### Computed values for crystals that contain oxygen: minimum direct gaps

The following data cover 8 crystals that contain oxygen. Their minimum direct gaps were calculated with LDA, using GPAW. Before these calculations, the crystal structures were relaxed with PBE. The column of mean atomic mass follows directly from each formula rather than from the calculations.

```
crystal    structure  mean atomic mass (u)  minimum direct gap (eV)
AlGaWO6      P-42_1m                    42                      1.2
LiTaO3        P4/mbm                    47                      2.6
Bi2AsPO8          C2                    54                      3.4
Ba2TaBiO6        R-3                    76                      2.5
MgZn2O3       Cmc2_1                    34                      1.4
SnO2          P6_322                    50                      1.9
TiO2          P3_221                    27                      3.3
GeO2          P6_222                    35                      2.9
```

The largest minimum direct gap in the table belongs to Bi2AsPO8, at 3.4 eV, and the smallest to AlGaWO6, at 1.2 eV. No clear pattern links the mean atomic mass to the minimum direct gap in these data.

Not all of the crystals considered here are necessarily obtainable in practice, as calculations of this kind cannot show that. Some are purely hypothetical.